## Band gaps of crystals that contain sulfur

Calculated with mBJ in VASP, the band gaps of 13 crystals that contain sulfur are listed here. Before these calculations, all structures had been relaxed with PBE. The mean atomic mass column follows directly from each formula.

<table>
<tr><th>crystal</th><th>structure</th><th>band gap (eV)</th><th>mean atomic mass (u)</th></tr>
<tr><td>NaCrSeS</td><td>R3m</td><td>1.858</td><td>47</td></tr>
<tr><td>Au2S3</td><td>Fdd2</td><td>0.705</td><td>98</td></tr>
<tr><td>Hf4SeS7</td><td>R3m</td><td>1.394</td><td>85</td></tr>
<tr><td>RbMg2AsS</td><td>I-4m2</td><td>1.899</td><td>48</td></tr>
<tr><td>Cd4TeS3</td><td>Amm2</td><td>1.505</td><td>84</td></tr>
<tr><td>Li2Be2CS</td><td>P4mm</td><td>2.258</td><td>13</td></tr>
<tr><td>Al5AgS8</td><td>F-43m</td><td>1.935</td><td>36</td></tr>
<tr><td>SrPbS2O8</td><td>Pmc2_1</td><td>6.197</td><td>41</td></tr>
<tr><td>AgBiS2</td><td>R-3m</td><td>1.132</td><td>95</td></tr>
<tr><td>LiCrSeS</td><td>R3m</td><td>1.531</td><td>42</td></tr>
<tr><td>MgCdS2</td><td>R3m</td><td>3.061</td><td>50</td></tr>
<tr><td>Mg2SeS</td><td>P-4m2</td><td>4.165</td><td>40</td></tr>
<tr><td>Zn7Te2Se2S3</td><td>Imm2</td><td>2.223</td><td>69</td></tr>
</table>

- As a rule, though not in every case, the crystals with a higher mean atomic mass have a smaller band gap.
- The tendency fails for Zn7Te2Se2S3 and LiCrSeS: mean atomic mass 69 u against 42 u, band gap 2.223 eV against 1.531 eV. The crystal with the higher mean atomic mass, Zn7Te2Se2S3, has the larger band gap.
- Band gap ranges from 0.705 eV for Au2S3 to 6.197 eV for SrPbS2O8.